## Crystals of space group I4/mcm and their calculated density, lattice parameter a and minimum optical phonon frequency

The table lists the density, lattice parameter a and minimum optical phonon frequency of 6 crystals of space group I4/mcm. All values were calculated with vdW-DF-C09 in SIESTA 5.4.2.

```
crystal  density (g/cm³)   a (Å)  min. optical phonon at Γ (cm⁻¹)
CuAg2              10.02  6.2083                             63.7
In2Cu               8.31  6.6394                             74.3
TlSe                8.40  7.9578                             30.1
InTe                6.38  8.3872                             12.4
InSe                5.90  7.9918                            -32.9
Al2Cu               4.41  6.0376                            140.0
```

Crystals with a higher minimum optical phonon frequency mostly have a smaller lattice parameter a. Compare In2Cu with CuAg2. The minimum optical phonon frequency is higher for In2Cu (74.3 cm⁻¹ against 63.7 cm⁻¹). The lattice parameter a is larger for In2Cu (6.6394 Å against 6.2083 Å). This runs against the tendency. Al2Cu has the highest minimum optical phonon frequency in the table, at 140.0 cm⁻¹. InSe has the lowest, at -32.9 cm⁻¹. Consider the 3 crystals that contain copper. Their minimum optical phonon frequency has a mean of 92.7 cm⁻¹. The other crystals have a mean minimum optical phonon frequency of 3.2 cm⁻¹. Read the negative values in this table as imaginary frequencies. A structure with an imaginary frequency is not stable in the form given here.